## Band gap, ionisation energy and surface energy, computed for films with (001) faces

We calculated band gap, ionisation energy and surface energy for 7 films with (001) faces with optB88-vdW, using CP2K 2026.2, and put the results in the table below.

| crystal | crystal structure | film | band gap (eV) | ionisation energy (eV) | surface energy (J/m²) |
|---|---|---|---|---|---|
| TlBr(001) | rock salt | 6.8 Å | 3.08 | 5.62 | 0.2 |
| CsI3(001) | Pnma | 10.1 Å | 1.56 | 6.12 | 0.2 |
| PbSe(001) | rock salt | 9.3 Å | 0.88 | 4.74 | 0.4 |
| KVSe2(001) | C2/c | 7.8 Å | 0.29 | 4.30 | 0.8 |
| ZnWO4(001) | P2/c | 9.9 Å | 3.23 | 8.08 | 1.2 |
| HfO2(001) | P2_1/c | 5.2 Å | 4.20 | 7.44 | 1.7 |
| ZrTiO4(001) | P2_12_12 | 11.4 Å | 2.46 | 4.82 | 2.6 |

Of all the crystals listed, HfO2(001) comes out with the largest band gap, 4.20 eV, while KVSe2(001) has the smallest, 0.29 eV. There's a general trend here: the larger the band gap, the higher the ionisation energy, more or less. It doesn't hold for TlBr(001) compared with CsI3(001). Its band gap is larger (3.08 eV against 1.56 eV), yet its ionisation energy, at 5.62 eV, is lower than that of CsI3(001), at 6.12 eV. If you split off the 3 crystals that contain oxygen, their average band gap is 3.30 eV, compared with 1.45 eV for the others.